This file holds mean nearest-neighbour distance, work function and surface energy for 13 films that contain silicon. The values come from PBE calculations run in VASP.

```
crystal,crystal structure,film,mean nearest-neighbour distance (Å),work function (eV),surface energy (J/m²)
YSi(100),Cmcm,4.3 Å,2.658,3.62,1.550
RuSi(110),CsCl type,12.5 Å,2.496,4.91,1.602
SrAuSi3(100),I4mm,8.9 Å,2.616,3.74,0.681
CoNiSi2(001),P2_1,4.5 Å,2.290,4.73,1.300
NiSi(001),Pnma,8.5 Å,2.284,4.54,1.894
ZrCuSiAs(100),P4/nmm,7.3 Å,2.509,4.52,1.554
SiC(010),Cm,7.0 Å,1.709,4.73,1.285
TaWSi4(100),Cmmm,9.2 Å,2.592,4.25,2.218
WMoSi4(100),C2/m,15.7 Å,2.577,4.49,2.408
VW2Si4Ge2(010),Fmmm,15.9 Å,2.584,4.34,1.935
ScNiSi(010),Pnma,6.0 Å,2.466,4.18,1.875
NiIrSi2(100),Pmn2_1,5.2 Å,2.310,4.80,1.906
Co2SiGe(100),P2_1,4.5 Å,2.346,4.53,1.401
```

The largest work function belongs to RuSi(110) (4.91 eV). The smallest work function belongs to YSi(100) (3.62 eV). The table shows a trend. Where the mean nearest-neighbour distance is larger, the work function is mostly smaller. Compare RuSi(110) and NiSi(001). RuSi(110) has the larger mean nearest-neighbour distance, 2.496 Å against 2.284 Å. But its work function is larger, 4.91 eV against 4.54 eV.